The table below lists the minimum direct gap, electron affinity and ionisation energy of 6 films with (110) faces that contain phosphorus, all calculated with HSE06@PBE in GPAW. The structures used here were not relaxed with the same method: they had been relaxed with PBE beforehand.

| crystal | crystal structure | film | minimum direct gap (eV) | electron affinity (eV) | ionisation energy (eV) |
|---|---|---|---|---|---|
| MgSnP2(110) | I-42d | 6.3 Å | 1.32 | 4.52 | 5.815 |
| BP(110) | zinc blende | 9.6 Å | 2.39 | 4.70 | 6.020 |
| In5Sb3P2(110) | – | 12 Å, P at the surface | 0.55 | 4.47 | 5.018 |
| MgGeP2(110) | I-42d | 6.2 Å | 1.26 | 4.51 | 5.767 |
| In2AsP(110) | – | 8 Å, As at the surface | 1.64 | 3.66 | 5.306 |
| AgPS3(110) | C2/m | 11.3 Å | 2.80 | 3.87 | 6.534 |

No crystal in the table exceeds AgPS3(110) in ionisation energy (6.534 eV), and none falls below In5Sb3P2(110) (5.018 eV). Compare the minimum direct gap with the ionisation energy: where one is larger, the other is usually higher too. Compare In2AsP(110) with MgSnP2(110). Although In2AsP(110) has the larger minimum direct gap of the two (1.64 eV against 1.32 eV), its ionisation energy of 5.306 eV is lower than the 5.815 eV of MgSnP2(110).